Point defects in crystals that contain silicon: calculated change in volume per atom and distance to the site's neighbours

The table below lists the change in volume per atom and distance to the site's neighbours of 7 point defects in crystals that contain silicon, as calculated with SevenNet-l3i5 in SevenNet.

<table>
<tr><th>crystal</th><th>crystal structure</th><th>defect</th><th>change in volume (%)</th><th>mean distance to neighbours (Å)</th></tr>
<tr><td>SrNbRu2Si2</td><td>P4mm</td><td>Ti-doped, cell of 24 atoms</td><td>0.58</td><td>2.77</td></tr>
<tr><td>ZnCu2SiSe4</td><td>I-4</td><td>Bi-doped, cell of 32 atoms</td><td>3.62</td><td>2.75</td></tr>
<tr><td>BaSi2</td><td>CdI2 type</td><td>5.56% Ta</td><td>-1.56</td><td>2.72</td></tr>
<tr><td>Si3SnC4</td><td>P3m1</td><td>P-doped, cell of 32 atoms</td><td>2.90</td><td>2.34</td></tr>
<tr><td>TaSi4C5</td><td>P3m1</td><td>In-doped, cell of 70 atoms</td><td>1.35</td><td>2.18</td></tr>
<tr><td>Si3GeC2</td><td>Imm2</td><td>25% B</td><td>0.94</td><td>2.00</td></tr>
<tr><td>Si3N4</td><td>P6_3/m</td><td>Al-doped, cell of 28 atoms</td><td>1.51</td><td>1.84</td></tr>
</table>

No clear connection between the change in volume per atom and the distance to the site's neighbours can be seen in these results. Among all entries, Bi-doped ZnCu2SiSe4 shows the largest change in volume per atom and BaSi2 with 5.56% Ta the smallest change in volume per atom, with values of 3.62 % and -1.56 % respectively.